For each of 10 single layers, the table gives the band gap, electron affinity and ionisation energy as calculated with revPBE in Quantum ESPRESSO 7.5. The geometries come from a prior relaxation carried out with PBEsol.

```json
[
  {"crystal": "CrBrO", "band gap (eV)": 0.6, "electron affinity (eV)": 4.511, "ionisation energy (eV)": 5.095},
  {"crystal": "Hf3SeS5", "band gap (eV)": 1.2, "electron affinity (eV)": 4.918, "ionisation energy (eV)": 6.090},
  {"crystal": "Hf3Se2S4", "band gap (eV)": 1.0, "electron affinity (eV)": 4.902, "ionisation energy (eV)": 5.936},
  {"crystal": "HfSe2", "band gap (eV)": 0.6, "electron affinity (eV)": 4.793, "ionisation energy (eV)": 5.382},
  {"crystal": "GaCl3", "band gap (eV)": 4.1, "electron affinity (eV)": 3.708, "ionisation energy (eV)": 7.836},
  {"crystal": "LuCl3", "band gap (eV)": 5.6, "electron affinity (eV)": 2.670, "ionisation energy (eV)": 8.229},
  {"crystal": "LaCl3", "band gap (eV)": 4.7, "electron affinity (eV)": 3.486, "ionisation energy (eV)": 8.204},
  {"crystal": "ZrHf2Ti2S10", "band gap (eV)": 0.6, "electron affinity (eV)": 5.391, "ionisation energy (eV)": 6.038},
  {"crystal": "ScCl3", "band gap (eV)": 4.0, "electron affinity (eV)": 4.083, "ionisation energy (eV)": 8.083},
  {"crystal": "HfS2", "band gap (eV)": 1.3, "electron affinity (eV)": 4.959, "ionisation energy (eV)": 6.277}
]
```

The ionisation energy is highest for LuCl3 (8.229 eV) and lowest for CrBrO (5.095 eV). The ionisation energy and the band gap tend to move together in this set: crystals with a higher ionisation energy usually have a larger band gap. An exception to this is ZrHf2Ti2S10. Its ionisation energy (6.038 eV) is higher than that of Hf3Se2S4 (5.936 eV), yet its band gap (0.6 eV) is smaller than the 1.0 eV of Hf3Se2S4. Averaged over the 4 crystals that contain chlorine, the ionisation energy is 8.088 eV. For the rest it is 5.803 eV.